## Computed maximum atomic spin moment, degree of spin polarisation near the Fermi level and density of states near the Fermi level of crystals of four elements

This table collects maximum atomic spin moment, degree of spin polarisation near the Fermi level and density of states near the Fermi level for 7 crystals of four elements, each calculated with LDA in SIESTA 5.4.2.

```
crystal,structure,max. spin moment of an atom (μB),degree of spin polarisation (%),DOS within 0.2 eV of the Fermi level (states/eV per atom)
VMoTe2Se2,P-6m2,0.81,18,0.38
Fe2CoNiB2,Fmm2,1.26,32,1.10
InCoCuAu,F-43m,0.58,28,0.70
TiVSeS3,P3m1,0.13,7,0.64
VMoSeS3,P3m1,0.53,16,0.40
Fe2CoPtB2,Fmm2,1.87,42,0.95
MnFe2CoB2,Fmm2,1.35,34,0.93
```

Density of states near the Fermi level ranges from 0.38 states/eV per atom for VMoTe2Se2 up to 1.10 states/eV per atom for Fe2CoNiB2. As a rule, the entries with a higher density of states near the Fermi level are also those with a higher degree of spin polarisation near the Fermi level. TiVSeS3 and VMoTe2Se2 go against this: TiVSeS3 has the higher density of states near the Fermi level of the two (0.64 states/eV per atom against 0.38 states/eV per atom), yet its degree of spin polarisation near the Fermi level is lower, 7 % against 18 %.